Below are calculated values for 10 point defects in crystals that contain aluminium. The table gives the maximum gap near the Fermi level and maximum atomic spin moment, computed with PBE in Quantum ESPRESSO.

```json
[
  {"crystal": "AlCo2O4", "crystal structure": "Imma", "defect": "Co-on-Al antisite, cell of 28 atoms", "max. gap near the Fermi level (eV)": 0.4, "max. spin moment of an atom (μB)": 2.28},
  {"crystal": "AlGaO3", "crystal structure": "Cm", "defect": "16.7% N", "max. gap near the Fermi level (eV)": 1.8, "max. spin moment of an atom (μB)": 0.59},
  {"crystal": "Mg2NbAlO6", "crystal structure": "R3", "defect": "12.5% Au", "max. gap near the Fermi level (eV)": 2.1, "max. spin moment of an atom (μB)": 0.43},
  {"crystal": "ScAlN2", "crystal structure": "P3m1", "defect": "Ca-doped, cell of 36 atoms", "max. gap near the Fermi level (eV)": 2.7, "max. spin moment of an atom (μB)": 0.30},
  {"crystal": "AlGaB4N6", "crystal structure": "P3m1", "defect": "Ge-doped, cell of 48 atoms", "max. gap near the Fermi level (eV)": 1.8, "max. spin moment of an atom (μB)": 0.25},
  {"crystal": "ScAlO3", "crystal structure": "R32", "defect": "8.33% F", "max. gap near the Fermi level (eV)": 3.9, "max. spin moment of an atom (μB)": 0.24},
  {"crystal": "La2AlGaO6", "crystal structure": "R-3", "defect": "Ge-doped, cell of 40 atoms", "max. gap near the Fermi level (eV)": 2.9, "max. spin moment of an atom (μB)": 0.23},
  {"crystal": "CaAlF5", "crystal structure": "C2/c", "defect": "Ge-doped, cell of 28 atoms", "max. gap near the Fermi level (eV)": 3.3, "max. spin moment of an atom (μB)": 0.22},
  {"crystal": "GaAlN2", "crystal structure": "P-4m2", "defect": "Si-doped, cell of 32 atoms", "max. gap near the Fermi level (eV)": 0.7, "max. spin moment of an atom (μB)": 0.18},
  {"crystal": "AlGaS3", "crystal structure": "C2/m", "defect": "16.7% Ge", "max. gap near the Fermi level (eV)": 0.9, "max. spin moment of an atom (μB)": 0.14}
]
```

No clear link between the maximum atomic spin moment and the maximum gap near the Fermi level appears in these results.